**Comparing mean nearest-neighbour distance and formation energy across crystals that contain selenium**

I calculated the mean nearest-neighbour distance and formation energy of 8 crystals that contain selenium with r2SCAN. The program used was VASP 6.6.1. The results are collected in the table. Unlike the other values, the mean atomic mass is not a result of the calculations. It is taken from the formula. The calculations say nothing about whether a crystal can be made. Some of the crystals in this list are only on paper.

```
crystal	structure	mean nearest-neighbour distance (Å)	mean atomic mass (u)	formation energy (eV/atom)
Al2TeSe	P4/mmm	2.96	65	0.137
Zn4TeSeS2	Pm	2.39	67	-0.795
RuSe2	rutile	2.45	86	-0.214
Ge4Te3Se	Pm	2.71	94	-0.061
GeSnSb2TeSe4	Cm	2.68	98	-0.209
Ge2SnTe2Se	P-3m1	2.95	100	-0.108
GeSnSb2Te4Se	Cm	2.82	114	-0.110
Cd6Te5Se	Cm	2.78	116	-0.586
```

In most cases, a larger mean nearest-neighbour distance goes with a higher formation energy. One exception can be seen when GeSnSb2Te4Se is compared with Ge4Te3Se. GeSnSb2Te4Se has the larger mean nearest-neighbour distance, 2.82 Å against 2.71 Å. But its formation energy is lower, -0.110 eV/atom against -0.061 eV/atom. Of all crystals in the table, Al2TeSe has the largest mean nearest-neighbour distance, at 2.96 Å. Zn4TeSeS2 has the smallest mean nearest-neighbour distance, at 2.39 Å.